**Calculated maximum shift of a host atom, outward shift of the neighbours and defect formation energy for point defects in crystals that contain silicon**

Here we collect 9 point defects in crystals that contain silicon. For each, the maximum shift of a host atom, outward shift of the neighbours and defect formation energy were calculated with PET-OMat-S, using UPET.

```
crystal   crystal structure                                                                defect  max. shift of a host atom (Å)  mean outward shift of neighbours (Å)  defect formation energy (eV)
ZrSiO4               I4_1/a                                   Zr-on-Si antisite, cell of 24 atoms                            0.3                                 0.281                         −0.90
VWMoSi6                Fmm2  W-on-Si antisite (next to 3 Mo, 5 Si, 1 V and 1 W), cell of 27 atoms                            0.1                                 0.027                          2.52
CoNiSi4                R-3m                           Si vacancy (10-fold site), cell of 23 atoms                            0.0                                −0.009                          1.96
Si5GeN8               F-43m                            N vacancy (next to 4 Si), cell of 27 atoms                            0.1                                 0.031                          4.12
W4Si5Ge3               Amm2                   W vacancy (next to 1 Ge and 9 Si), cell of 23 atoms                            0.1                                −0.029                          3.34
Al2SiO5                 P-1                            Si vacancy (site 1 of 2), cell of 31 atoms                            0.3                                 0.200                         14.39
Ni4SiGe              Pmn2_1                                   Ge-on-Si antisite, cell of 24 atoms                            0.1                                 0.037                          0.71
Si2GeC                   Cm                            Si vacancy (site 6 of 6), cell of 23 atoms                            0.5                                 0.365                          1.37
WMoSi4                 Cmmm             Si vacancy (next to 3 Mo, 5 Si and 2 W), cell of 35 atoms                            0.1                                 0.002                          2.15
```

For the outward shift of the neighbours, the two extremes are the Si vacancy in Si2GeC, at 0.365 Å, and the W vacancy in W4Si5Ge3, at −0.029 Å. Crystals with a larger outward shift of the neighbours mostly have a larger maximum shift of a host atom as well, although this is a tendency rather than a strict rule. An exception appears with the Si vacancy in CoNiSi4 and the W vacancy in W4Si5Ge3. The maximum shift of a host atom of the Si vacancy in CoNiSi4 is smaller (0.0 Å, against 0.1 Å for the W vacancy in W4Si5Ge3), even though the Si vacancy in CoNiSi4 has the larger outward shift of the neighbours (−0.009 Å, against −0.029 Å). For the 3 crystals that contain tungsten, the mean outward shift of the neighbours comes to 0.000 Å. The remaining crystals average 0.151 Å.